This table lists the maximum atomic spin moment, formation energy and lattice parameter b of 8 crystals of space group Pmmm that contain oxygen, calculated with PBE+U in VASP. The mean atomic mass column comes straight from the chemical formula, not from the calculations.

```json
[
  {"crystal": "Ba2LuMn3O7", "max. spin moment of an atom (μB)": 4.32, "formation energy (eV/atom)": -2.669, "b (Å)": 4.05, "mean atomic mass (u)": 55.88},
  {"crystal": "Ba2LuNi3O7", "max. spin moment of an atom (μB)": 1.68, "formation energy (eV/atom)": -2.235, "b (Å)": 3.96, "mean atomic mass (u)": 56.75},
  {"crystal": "Sr3Mn4CdO8", "max. spin moment of an atom (μB)": 4.29, "formation energy (eV/atom)": -2.148, "b (Å)": 4.09, "mean atomic mass (u)": 45.19},
  {"crystal": "Sr2ScMn3O7", "max. spin moment of an atom (μB)": 4.23, "formation energy (eV/atom)": -2.593, "b (Å)": 3.98, "mean atomic mass (u)": 38.23},
  {"crystal": "Ba2YMn3O7", "max. spin moment of an atom (μB)": 4.35, "formation energy (eV/atom)": -2.672, "b (Å)": 4.08, "mean atomic mass (u)": 49.26},
  {"crystal": "Ca2LuNi3O7", "max. spin moment of an atom (μB)": 1.64, "formation energy (eV/atom)": -2.210, "b (Å)": 3.90, "mean atomic mass (u)": 41.78},
  {"crystal": "Sr3CaFe4O8", "max. spin moment of an atom (μB)": 3.70, "formation energy (eV/atom)": -2.295, "b (Å)": 4.05, "mean atomic mass (u)": 40.89},
  {"crystal": "Sr2LaMn3O7", "max. spin moment of an atom (μB)": 4.29, "formation energy (eV/atom)": -2.651, "b (Å)": 4.11, "mean atomic mass (u)": 45.46}
]
```

Crystals with a larger maximum atomic spin moment tend to have a larger lattice parameter b as well. Ba2YMn3O7 and Sr2LaMn3O7 go against the trend. With 4.35 μB against 4.29 μB, Ba2YMn3O7 has the larger maximum atomic spin moment, yet its lattice parameter b of 4.08 Å is smaller than the 4.11 Å of Sr2LaMn3O7. For the 3 crystals that contain lutetium, the mean lattice parameter b comes to 3.97 Å. The remaining crystals average 4.06 Å.